## Formation energy, mean nearest-neighbour distance and density of states near the Fermi level across crystals of space group C2/m

We calculate the formation energy, mean nearest-neighbour distance and density of states near the Fermi level of 9 crystals of space group C2/m with PBE, running SIESTA 5.4.2, and collect the results in this table.

```json
[
  {"crystal": "In3Pb2", "formation energy (eV/atom)": 0.008, "mean nearest-neighbour distance (Å)": 3.41, "DOS within 0.2 eV of the Fermi level (states/eV per atom)": 0.49},
  {"crystal": "In3Ge2", "formation energy (eV/atom)": 0.143, "mean nearest-neighbour distance (Å)": 3.10, "DOS within 0.2 eV of the Fermi level (states/eV per atom)": 0.44},
  {"crystal": "MgZn", "formation energy (eV/atom)": -0.040, "mean nearest-neighbour distance (Å)": 2.77, "DOS within 0.2 eV of the Fermi level (states/eV per atom)": 0.31},
  {"crystal": "Ta3Mo4", "formation energy (eV/atom)": -0.174, "mean nearest-neighbour distance (Å)": 2.76, "DOS within 0.2 eV of the Fermi level (states/eV per atom)": 0.49},
  {"crystal": "Ga2Pt3Sb2", "formation energy (eV/atom)": -0.427, "mean nearest-neighbour distance (Å)": 2.60, "DOS within 0.2 eV of the Fermi level (states/eV per atom)": 0.38},
  {"crystal": "Ga2Pd3Sb2", "formation energy (eV/atom)": -0.371, "mean nearest-neighbour distance (Å)": 2.58, "DOS within 0.2 eV of the Fermi level (states/eV per atom)": 0.41},
  {"crystal": "Ga2Ni3Sb2", "formation energy (eV/atom)": -0.181, "mean nearest-neighbour distance (Å)": 2.46, "DOS within 0.2 eV of the Fermi level (states/eV per atom)": 0.47},
  {"crystal": "MnFe3", "formation energy (eV/atom)": 0.190, "mean nearest-neighbour distance (Å)": 2.44, "DOS within 0.2 eV of the Fermi level (states/eV per atom)": 1.74},
  {"crystal": "Hf2Ta3C5", "formation energy (eV/atom)": -0.848, "mean nearest-neighbour distance (Å)": 2.25, "DOS within 0.2 eV of the Fermi level (states/eV per atom)": 0.27}
]
```

At 1.74 states/eV per atom, the density of states near the Fermi level of MnFe3 is the highest in the table. Hf2Ta3C5 sits at the other end with 0.27 states/eV per atom. The formation energy and the density of states near the Fermi level tend to rise together: a higher formation energy usually comes with a higher density of states near the Fermi level.

In3Ge2 and Ta3Mo4 run against this tendency: In3Ge2 has the higher formation energy (0.143 eV/atom against -0.174 eV/atom), yet its density of states near the Fermi level is lower (0.44 states/eV per atom against 0.49 states/eV per atom). The density of states near the Fermi level declines at each step of the series Ga2Ni3Sb2 0.47 states/eV per atom, Ga2Pd3Sb2 0.41 states/eV per atom, Ga2Pt3Sb2 0.38 states/eV per atom, in which one element descends its group.